We calculated the elastic constant C44, elastic constant C12 and Debye temperature of 10 crystals of space group R3m with PET-MAD-S 1.6 in UPET, and the table collects the results.

```
crystal	C44 (GPa)	C12 (GPa)	elastic Debye temperature (K)
ScAl2GaN4	135.3	139.29	883.02
ZrTiCS	123.7	77.74	613.73
TiNbGeC	81.5	89.22	466.96
Al3B2Sb3As2	37.7	37.95	348.18
Al5As4P	35.8	42.65	404.64
GaIn6P7	27.6	44.26	296.62
GeSnTeSe	27.2	16.32	191.52
Cd2Hg6Te6SeS	8.9	32.78	133.08
Cd2AsCl	8.2	41.46	168.57
InAuSb2	7.7	44.26	109.64
```

ScAl2GaN4 has the highest elastic constant C44 in the table, 135.3 GPa, and InAuSb2 the lowest, 7.7 GPa. A higher elastic constant C44 tends to go with a higher Debye temperature in this table. The tendency does not hold for Al3B2Sb3As2 and Al5As4P. Although Al3B2Sb3As2 has the higher elastic constant C44, 37.7 GPa compared with 35.8 GPa, its Debye temperature of 348.18 K is lower than the 404.64 K of Al5As4P.